Calculations with PBEsol, run in ABINIT, provide the phonon-limited resistivity at 300 K and mean nearest-neighbour distance of the 7 crystals that contain tantalum in the table below.

```
crystal           resistivity from phonons at 300 K (μΩ cm)  mean nearest-neighbour distance (Å)
Ta2Si (I4/mcm)                                         38.5                               2.5869
HfTaN2 (P-6m2)                                         22.1                               2.2055
TaV (CsCl type)                                        18.3                               2.7120
TiTaC2 (P4/mmm)                                        13.1                               2.1846
Ta3Ru (Fm-3m)                                           8.7                               2.7684
TaW (CsCl type)                                         5.8                               2.7793
TaNbW2 (Heusler)                                        4.6                               2.7772
```

The mean nearest-neighbour distance and the phonon-limited resistivity at 300 K tend to move in opposite directions: a larger mean nearest-neighbour distance usually comes with a lower phonon-limited resistivity at 300 K. The tendency does not hold for Ta2Si and TiTaC2. Although Ta2Si has a larger mean nearest-neighbour distance (2.5869 Å against 2.1846 Å), its phonon-limited resistivity at 300 K is higher than that of TiTaC2 (38.5 μΩ cm against 13.1 μΩ cm). The mean nearest-neighbour distance ranges from 2.1846 Å for TiTaC2 to 2.7793 Å for TaW.